Calculated Poisson's ratio and density of crystals that contain sodium

The table lists the Poisson's ratio and density of 11 crystals that contain sodium, calculated with MACE-MPA-0 in MACE 0.3.16.

```
crystal,structure,Poisson's ratio,density (g/cm³)
Ba4NaBi3O,I4/mcm,0.2468,6.069
NaZnP,P4/nmm,0.2817,3.428
KNaTaNbO6,Pmmm,0.2562,5.525
Na4RhO4,I4/m,0.2897,3.478
NaLiNb2O6,Cmmm,0.2219,4.262
NaCd3,Fm-3m,0.3503,6.412
Na4Mg4SbP3,Cm,0.2779,2.070
NaAg3Ge2S6,P1,0.3796,3.969
NaLiHf4Bi2O12,Pm,0.2664,8.517
Na2Sn5Bi,I4/mmm,0.3513,6.476
NaTaO2,P6_3/mmc,0.2417,8.928
```

Within these crystals, the Poisson's ratio gives little guide to the density. The 3 crystals that contain bismuth have a mean density of 7.021 g/cm³, the others one of 4.759 g/cm³.